The table below lists the band gap, electron affinity and mean nearest-neighbour distance of 7 films with (001) faces, as they were calculated with RPBE in SIESTA.

```
crystal           crystal structure                    film  band gap (eV)  electron affinity (eV)  mean nearest-neighbour distance (Å)
ZnP2O6(001)                    C2/c                   9.5 Å            2.6                    4.43                                 1.60
ZrHfO4(001)                       –   8 Å, O at the surface            3.4                    2.73                                 2.03
SnO2(001)                         –  8 Å, Sn at the surface            0.4                    5.80                                 2.04
Hf2Sn3O10(001)                    –  8 Å, Hf at the surface            1.2                    3.66                                 2.01
Zr3Hf3S4O8(001)                   –   8 Å, S at the surface            2.1                    4.68                                 2.17
Zr3Hf3Se4O8(001)                  –  8 Å, Se at the surface            1.6                    4.74                                 2.22
Si2Sn3O10(001)                    –  8 Å, Si at the surface            0.3                    7.37                                 1.83
```

Crystals with a larger band gap tended to have a smaller electron affinity. An exception was found in Zr3Hf3S4O8(001) and Hf2Sn3O10(001). Although the band gap was larger for Zr3Hf3S4O8(001) (2.1 eV) than for Hf2Sn3O10(001) (1.2 eV), the electron affinity of Zr3Hf3S4O8(001) was larger: 4.68 eV against 3.66 eV. Among the crystals of the table, Si2Sn3O10(001) had the largest electron affinity, at 7.37 eV, and ZrHfO4(001) the smallest, at 2.73 eV. The mean electron affinity was 3.95 eV for the 4 crystals that contain hafnium and 5.87 eV for the others.